For 6 crystals that contain gallium, the minimum direct gaps were calculated with revPBE+D3(BJ) in SIESTA, and the table gathers the results. Before these calculations, the crystal structures were relaxed with PBEsol. The mean atomic mass is not a calculated result. It follows directly from the chemical formula.

| crystal | minimum direct gap (eV) | mean atomic mass (u) |
|---|---|---|
| GaN (wurtzite) | 2.09 | 41.9 |
| AlGaInN3 (P2_1) | 1.87 | 42.3 |
| AlGa2AsP2 (Cm) | 1.80 | 50.5 |
| LaGaO3 (R-3c) | 3.93 | 51.3 |
| GaAlAs2 (Cm) | 1.35 | 61.6 |
| GaAlSb2 (R3m) | 0.55 | 85.1 |

The largest minimum direct gap in the table belongs to LaGaO3, at 3.93 eV, and the smallest minimum direct gap to GaAlSb2, at 0.55 eV. In most rows, minimum direct gap and mean atomic mass pull in opposite directions: a larger minimum direct gap usually comes with a lower mean atomic mass. The rule does not hold for every pair. LaGaO3 has a larger minimum direct gap than AlGaInN3 (3.93 eV against 1.87 eV), yet a higher mean atomic mass (51.3 u against 42.3 u).